The table below holds the maximum atomic spin moment and substitution energy of 7 copper-doped crystals. All values were calculated with PBE in Quantum ESPRESSO.

| crystal | crystal structure | defect | max. spin moment of an atom (μB) | substitution energy (eV) |
|---|---|---|---|---|
| MgZn2CdO4 | Cm | Cu-doped, cell of 32 atoms | 0.566 | 2.45 |
| MgCdSn2O6 | R3 | Cu-doped, cell of 40 atoms | 0.628 | 5.34 |
| Li3FeN2 | Ibam | Cu-doped, cell of 24 atoms | 0.932 | 1.99 |
| HfTiNi2O6 | R3 | Cu-doped, cell of 40 atoms | 1.576 | 0.64 |
| Fe3Co2Ni | P-3m1 | Cu-doped, cell of 36 atoms | 2.805 | 0.34 |
| MnCoSb | half-Heusler | Cu-doped, cell of 24 atoms | 3.347 | 0.29 |
| Mn2ZnSe4 | I4_1/amd | Cu-doped, cell of 28 atoms | 3.678 | 0.54 |

On the whole, the substitution energy falls as the maximum atomic spin moment rises, though not in every case. A counterexample is Cu-doped MgCdSn2O6, whose maximum atomic spin moment of 0.628 μB is larger than the 0.566 μB of Cu-doped MgZn2CdO4, while its substitution energy, 5.34 eV, is higher than the 2.45 eV found for Cu-doped MgZn2CdO4.

The defects are neutral, and their energies refer to atoms exchanged with the pure elements.